## Project table of films with (100) faces with electron affinity and minimum direct gap

The table below lists the electron affinity and minimum direct gap of 8 films with (100) faces, all calculated with LDA in SIESTA. Keep in mind that the geometries were taken from a PBEsol relaxation done beforehand.

\begin{tabular}{lrrrr}
\hline
crystal & crystal structure & film & electron affinity (eV) & minimum direct gap (eV) \\
\hline
SrHfO3(100) & Pnma & 11.5 Å & 2.2 & 3.8 \\
Ga3AsN2(100) & Imm2 & 3.4 Å & 3.3 & 2.7 \\
K2PtH4(100) & I4/mmm & 8.5 Å & 2.5 & 2.6 \\
InB2P3(100) & Imm2 & 3.4 Å & 4.0 & 1.7 \\
Si3Ge2Sn(100) & Imm2 & 6.0 Å, H-capped & 3.5 & 1.1 \\
Mg2SiSnN4(100) & I-4 & 4.7 Å & 3.7 & 1.0 \\
CdCu2SiTe4(100) & I-42m & 15.2 Å & 4.7 & 0.7 \\
Sc3In2N5(100) & C2/m & 18.6 Å & 3.5 & 0.4 \\
\hline
\end{tabular}

- There is a rough trend in the table: a larger electron affinity mostly comes with a smaller minimum direct gap.
- For InB2P3(100) and Sc3In2N5(100) the rule breaks down. The electron affinity is 4.0 eV for InB2P3(100) and 3.5 eV for Sc3In2N5(100), while the minimum direct gap is 1.7 eV for InB2P3(100) and 0.4 eV for Sc3In2N5(100), so the minimum direct gap of InB2P3(100) is larger.
- The largest electron affinity belongs to CdCu2SiTe4(100), with 4.7 eV, and the smallest electron affinity to SrHfO3(100), with 2.2 eV.
- For the 3 entries that contain silicon, the mean electron affinity comes to 4.0 eV. For all other entries it is 3.1 eV.